Computed surface energy and mean nearest-neighbour distance for films with (11-20) faces

Below are 11 films with (11-20) faces. The columns give their surface energy and mean nearest-neighbour distance. These values come from PBE calculations in the unnamed plane-wave code.

```
crystal	crystal structure	film	surface energy (J/m²)	mean nearest-neighbour distance (Å)
ZrHf(11-20)	WC type	6.4 Å	1.8	3.0170
KNaGe7(11-20)	P3m1	9.4 Å	0.3	2.7134
Ga4InSb5(11-20)	R3m	8.9 Å	0.4	2.6975
CrAgTe2(11-20)	R3m	6.2 Å	0.3	2.6931
SiGe2Pb(11-20)	R3m	12.7 Å	0.5	2.5152
CdS(11-20)	wurtzite	4.2 Å	0.3	2.4770
Zn2SeS(11-20)	P3m1	9.9 Å	0.3	2.3571
NbN(11-20)	NiAs type	4.5 Å	2.5	2.0363
Al2PN(11-20)	P3m1	12.2 Å	0.1	1.9965
PdPtF6(11-20)	R-3	5.3 Å	0.6	1.9288
Al2InN3(11-20)	P3m1	9.8 Å	1.5	1.9050
```

Of all crystals here, NbN(11-20) has the highest surface energy. Its value is 2.5 J/m². The lowest surface energy is that of Al2PN(11-20), at 0.1 J/m². There is no clear trend of the surface energy with the mean nearest-neighbour distance in this table. The 3 crystals that contain nitrogen have a mean surface energy of 1.4 J/m². The remaining crystals average 0.6 J/m².